**Computed ionisation energy and band gap of selected films that contain chlorine**

Calculations were carried out with GPAW at the PBE0@PBE level for 19 films that contain chlorine. The ionisation energy and band gap obtained are listed below. Structural relaxation had been performed with PBEsol before the calculations reported here.

```
crystal           crystal structure                     film  ionisation energy (eV)  band gap (eV)
ZnCl2(100)                   Pna2_1                   12.8 Å                   8.594           5.52
K2PtCl6(110)                  Fm-3m                   13.7 Å                   8.474           3.94
BaCl2(10-10)                  P-62m                   20.7 Å                   8.218           6.72
Na2BrCl(110)                 P4/mmm                    8.7 Å                   7.883           6.62
KCl(001)                  rock salt                   12.5 Å                   7.662           7.03
CsMgCl3(10-10)             P6_3/mmc                    6.2 Å                   7.627           7.06
RbCl(001)                 rock salt                   16.3 Å                   7.465           6.83
AgBiSCl2(100)                  Cmcm                    6.0 Å                   7.335           3.69
RbKCl2(11-20)                  R-3m                    9.0 Å                   7.193           6.35
Rb2K3Cl5(010)                  C2/m                    5.3 Å                   6.959           6.20
AgCl(001)                 rock salt                   21.8 Å                   6.852           3.17
LiAgCl2(001)                      –  11 Å, Li at the surface                   6.831           4.28
NaAgCl2(001)                      –  11 Å, Na at the surface                   6.169           4.02
BaHCl(100)                        –   9 Å, Ba at the surface                   5.968           5.36
Mg2PCl(11-20)                 P-6m2                    9.0 Å                   5.917           3.35
Hg2P3Cl(001)                   C2/c                   11.2 Å                   5.728           1.12
Rb4HCl3(110)                 P4/mmm                   12.9 Å                   5.041           4.54
Li4PCl(11-20)                  R-3m                    4.2 Å                   4.752           3.08
RbBa2PCl2(11-20)              P-6m2                    8.9 Å                   3.501           2.20
```

The extremes of the ionisation energy are given by ZnCl2(100) with 8.594 eV at the upper end and by RbBa2PCl2(11-20) with 3.501 eV at the lower end. The ionisation energy and the band gap are found to rise together in most cases.

Not every pair fits. For K2PtCl6(110) the ionisation energy is 8.474 eV and the band gap is 3.94 eV. For RbKCl2(11-20) they are 7.193 eV and 6.35 eV. The band gap of K2PtCl6(110) is smaller, although its ionisation energy is higher. A further exception is observed for AgCl(001) and Rb4HCl3(110): the ionisation energy of AgCl(001) is higher (6.852 eV against 5.041 eV), but its band gap is smaller than that of Rb4HCl3(110) (3.17 eV against 4.54 eV). Although AgBiSCl2(100) and RbKCl2(11-20) have almost equal ionisation energies (7.335 eV and 7.193 eV), a clear difference in the band gap is found, with 3.69 eV against 6.35 eV. For the 4 entries that contain phosphorus, the ionisation energy averages 4.974 eV. The remaining entries average 7.218 eV.